**Calculated band gap and volume per atom for crystals of space group Cmcm**

For 11 crystals of space group Cmcm, the band gap and volume per atom were calculated with PBE, using VASP, and are listed in the table.

| crystal | band gap (eV) | volume per atom (Å³) |
|---|---|---|
| TlPbI3 | 2.16 | 43.571 |
| K2AuP | 0.93 | 29.146 |
| Na9Sn4 | 0.00 | 28.770 |
| BaNiSeO | 0.00 | 20.518 |
| Y2TiO5 | 3.15 | 14.780 |
| SrHfO3 | 3.95 | 13.901 |
| Y3NbO7 | 2.88 | 13.276 |
| ZrHf2C3 | 0.00 | 12.714 |
| NaBF4 | 7.83 | 12.628 |
| CaTi2PbO6 | 1.28 | 12.021 |
| MnB | 0.00 | 8.319 |

Across these entries, the band gap and the volume per atom vary without an evident pattern between them. Among these crystals, TlPbI3 has the largest volume per atom (43.571 Å³) and MnB the smallest (8.319 Å³).